The following table reports calculated values of the minimum direct gaps for 6 crystals that contain fluorine, obtained at the PW91 level in FLEUR. The structures had been optimised beforehand with PBE, a different method from that of the present calculations. Only the mean atomic mass is independent of the calculations, being determined by the formula alone.

```json
[
  {"crystal": "CsHgF3 (cubic perovskite)", "mean atomic mass (u)": 78.1, "minimum direct gap (eV)": 2.4},
  {"crystal": "CsCuF2 (R-3m)", "mean atomic mass (u)": 58.6, "minimum direct gap (eV)": 0.5},
  {"crystal": "CdF2 (fluorite)", "mean atomic mass (u)": 50.1, "minimum direct gap (eV)": 3.5},
  {"crystal": "SrF2 (fluorite)", "mean atomic mass (u)": 41.9, "minimum direct gap (eV)": 6.9},
  {"crystal": "RbZnF3 (cubic perovskite)", "mean atomic mass (u)": 41.6, "minimum direct gap (eV)": 4.8},
  {"crystal": "Li2SnF6 (P-31m)", "mean atomic mass (u)": 27.4, "minimum direct gap (eV)": 5.1}
]
```

On the whole, the mean atomic mass and the minimum direct gap move in opposite directions: where the mean atomic mass is higher, the minimum direct gap is usually smaller. One departure from the trend concerns CsHgF3 and CsCuF2. Although the mean atomic mass of CsHgF3 is higher, at 78.1 u compared with 58.6 u, its minimum direct gap is larger, 2.4 eV against 0.5 eV. The largest minimum direct gap in the set belongs to SrF2 (6.9 eV), and the smallest to CsCuF2 (0.5 eV).